Calculated distance to the site's neighbours and change in volume per atom, point defects in crystals that contain aluminium

This entry records the distance to the site's neighbours and change in volume per atom of 7 point defects in crystals that contain aluminium. The values came from PET-OMat-S calculations run in UPET.

```
crystal,crystal structure,defect,mean distance to neighbours (Å),change in volume (%)
Al3InN4,P-43m,"As-doped, cell of 32 atoms",2.33,5.0
Al3Pt5,Pbam,"Pb-doped, cell of 32 atoms",2.91,3.0
AlGaInAs3,P3m1,25% Si,2.46,0.0
AlIn2P3,I-4m2,"Zn-doped, cell of 30 atoms",2.40,-1.5
AlGa5N6,R3,8.33% O,2.04,0.9
ScAl3N4,P3m1,"Pb-doped, cell of 32 atoms",2.19,3.4
YAl2N3,Cmc2_1,12.5% Zn,2.04,1.5
```

For the 4 crystals that contain nitrogen, the mean distance to the site's neighbours came to 2.15 Å. For the remaining crystals it came to 2.59 Å. The distance to the site's neighbours and the change in volume per atom did not follow each other in any clear way here.